**Calculated shear modulus, density and Debye temperature of crystals that contain iodine**

In the table, 7 crystals that contain iodine are listed together with their shear modulus, density and Debye temperature, obtained from PET-OMAD-S calculations performed in UPET.

\begin{tabular}{lrrr}
\hline
crystal & shear modulus (GPa) & density (g/cm³) & elastic Debye temperature (K) \\
\hline
K2ICl (P4/mmm) & 7.36 & 2.667 & 165 \\
Cu4I3Cl (P-43m) & 16.18 & 5.721 & 194 \\
CsNa3I4 (Pm-3m) & 6.34 & 3.572 & 128 \\
Cd4P6ICl (C2) & 23.08 & 4.862 & 255 \\
Na4IF3 (Pm-3m) & 16.29 & 2.869 & 291 \\
Ba4ICl7 (Pm) & 11.89 & 4.308 & 179 \\
RbSnI3 (cubic perovskite) & 6.42 & 4.260 & 114 \\
\hline
\end{tabular}

A broad positive relation between shear modulus and Debye temperature is observed: a higher shear modulus mostly goes with a higher Debye temperature. This does not hold for Cd4P6ICl compared with Na4IF3. With a higher shear modulus, 23.08 GPa versus 16.29 GPa, Cd4P6ICl nonetheless has a lower Debye temperature, 255 K versus 291 K.

The shear modulus hardly distinguishes Cu4I3Cl from Na4IF3, at 16.18 GPa and 16.29 GPa, whereas their Debye temperatures differ markedly, 194 K against 291 K. Of the crystals listed, Cd4P6ICl has the highest shear modulus, 23.08 GPa, and CsNa3I4 has the lowest shear modulus, 6.34 GPa.